## Table of entropy at 298 K, elastic constant C13, minimum optical phonon frequency and band gap for crystals that contain magnesium

Calculations with PBEsol, performed in VASP, yield the entropy at 298 K, elastic constant C13, minimum optical phonon frequency and band gap of the 9 crystals that contain magnesium listed below.

```
crystal	entropy at 298 K (J/(K·mol of atoms))	C13 (GPa)	min. optical phonon at Γ (cm⁻¹)	band gap (eV)
LiMg (WC type)	28.6	7	148.63	0.000
MgHgO2 (R-3m)	23.2	58	128.61	1.852
BaMg2Si2 (I4/mmm)	30.7	35	111.19	0.000
SrMg2Sb2 (P-3m1)	37.7	23	74.69	0.851
MgGeSe3 (R-3)	35.8	39	67.71	0.000
MgZn2Se2S (I-4m2)	33.2	52	60.62	1.828
MgPb2SeS2 (P-3m1)	41.1	48	50.30	0.218
MgTe (R3m)	38.6	26	33.17	2.370
Mg2PI (R-3m)	34.4	21	23.73	0.822
```

The entropy at 298 K ranges from 23.2 J/(K·mol of atoms) for MgHgO2 to 41.1 J/(K·mol of atoms) for MgPb2SeS2. The minimum optical phonon frequency and the entropy at 298 K tend to move in opposite directions across the table. A counterexample is provided by SrMg2Sb2 and MgZn2Se2S. The minimum optical phonon frequency is 74.69 cm⁻¹ for SrMg2Sb2 and 60.62 cm⁻¹ for MgZn2Se2S, so that of SrMg2Sb2 is higher. The entropy at 298 K is 37.7 J/(K·mol of atoms) for SrMg2Sb2 and 33.2 J/(K·mol of atoms) for MgZn2Se2S, so that of SrMg2Sb2 is higher.